Crystals that contain oxygen: effective hole mass and minimum direct gap

This table brings together 16 crystals that contain oxygen and their effective hole mass and minimum direct gap. The numbers come from TASK calculations run in GPAW. Before these calculations, all structures were relaxed with r2SCAN.

| crystal | structure | hole mass (mₑ) | minimum direct gap (eV) |
|---|---|---|---|
| Sr3SiO | Pm-3m | 0.1 | 0.664 |
| ZrSO | half-Heusler | 0.5 | 2.515 |
| MgWPb2O6 | Fm-3m | 0.5 | 3.492 |
| MgGeO2 | R-3m | 0.6 | 2.623 |
| Ba2TiPbO6 | Fm-3m | 1.2 | 2.255 |
| MgCdO2 | Pmmn | 1.3 | 3.085 |
| SiGe3O8 | Cmmm | 1.3 | 3.937 |
| Ba2ZrTiO6 | Fm-3m | 1.4 | 3.248 |
| SiGeSn2O8 | Cmm2 | 1.4 | 3.165 |
| HfSiO4 | P2_1/c | 1.5 | 4.553 |
| HfGeO4 | Cmmm | 1.9 | 2.982 |
| Zr2HfSiO8 | Immm | 1.9 | 3.976 |
| YNbSi2O8 | I-4m2 | 2.0 | 3.572 |
| LiCNO | R3m | 2.3 | 7.483 |
| AgNbO3 | R-3 | 2.3 | 3.302 |
| ScNbSi2O8 | I-4m2 | 2.6 | 3.904 |

Of all the crystals in the table, ScNbSi2O8 has the largest effective hole mass at 2.6 mₑ, while Sr3SiO has the smallest effective hole mass at 0.1 mₑ. If you sort the crystals by effective hole mass, the minimum direct gap generally climbs along with it, if not at every single step. HfGeO4 goes against this: its effective hole mass is larger than that of MgWPb2O6 (1.9 mₑ against 0.5 mₑ), yet its minimum direct gap is smaller (2.982 eV against 3.492 eV). The mean effective hole mass is 2.3 mₑ among the 3 crystals that contain niobium, compared with 1.2 mₑ among the rest.